Maximum atomic spin moment, density of states near the Fermi level and degree of spin polarisation near the Fermi level of crystals that contain potassium

This table contains 7 crystals that contain potassium. Their maximum atomic spin moment, density of states near the Fermi level and degree of spin polarisation near the Fermi level were not taken from experiment but calculated with PBEsol in SIESTA 5.4.2. These calculations were performed on structures that had already been relaxed at the PBE level.

| crystal | structure | max. spin moment of an atom (μB) | DOS within 0.2 eV of the Fermi level (states/eV per atom) | degree of spin polarisation (%) |
|---|---|---|---|---|
| KLaRu2O6 | P4/mmm | 0.30 | 0.7 | 13.9 |
| KScRu2O6 | Amm2 | 0.50 | 0.7 | 17.0 |
| KTiS2 | R-3m | 0.80 | 0.5 | 52.9 |
| KFe2As2 | I4/mmm | 0.98 | 0.9 | 66.8 |
| K2CoAgF6 | Fm-3m | 2.75 | 1.0 | 70.8 |
| K2NiAgF6 | Fm-3m | 1.04 | 0.2 | 72.5 |
| K2MnAgF6 | Fm-3m | 3.76 | 0.2 | 100.0 |

- Crystals with a larger maximum atomic spin moment tend to have a higher degree of spin polarisation near the Fermi level as well.
- An exception to this tendency is K2CoAgF6: its maximum atomic spin moment is larger than that of K2NiAgF6 (2.75 μB against 1.04 μB), yet its degree of spin polarisation near the Fermi level is lower (70.8 % against 72.5 %).
- The average maximum atomic spin moment differs between the 3 crystals that contain fluorine (2.52 μB) and the rest of the table (0.65 μB).